Calculations with HSE06@PBE in GPAW were carried out for 10 sheets that contain chlorine, and the resulting band gap, ionisation energy and electron affinity are collected in the table. All structures were relaxed with r2SCAN+D3(BJ) before these calculations were carried out.

```
crystal            form  band gap (eV)  ionisation energy (eV)  electron affinity (eV)
AgBiCl2O   single layer           2.58                    6.04                     3.5
Cd2I3Cl        2 layers           2.96                    6.89                     3.9
Bi2BrClO2      2 layers           3.33                    7.89                     4.6
Cd3Br4Cl2      2 layers           4.34                    8.12                     3.8
CdCl2          3 layers           5.01                    8.91                     3.9
MgCd2Cl6       2 layers           5.34                    8.88                     3.5
Zn3CdCl8       2 layers           5.56                    8.74                     3.2
Mg3ICl5    single layer           6.15                    7.92                     1.8
YCl3       single layer           6.64                    9.36                     2.7
AlCl3          4 layers           6.73                    8.75                     2.0
```

The largest band gap in the table is found for AlCl3 (6.73 eV), and the smallest band gap for AgBiCl2O (2.58 eV). A larger band gap mostly goes together with a smaller electron affinity in this table. An exception is found for CdCl2 and AgBiCl2O: CdCl2 has the larger band gap of the two (5.01 eV against 2.58 eV), yet its electron affinity is larger (3.9 eV against 3.5 eV).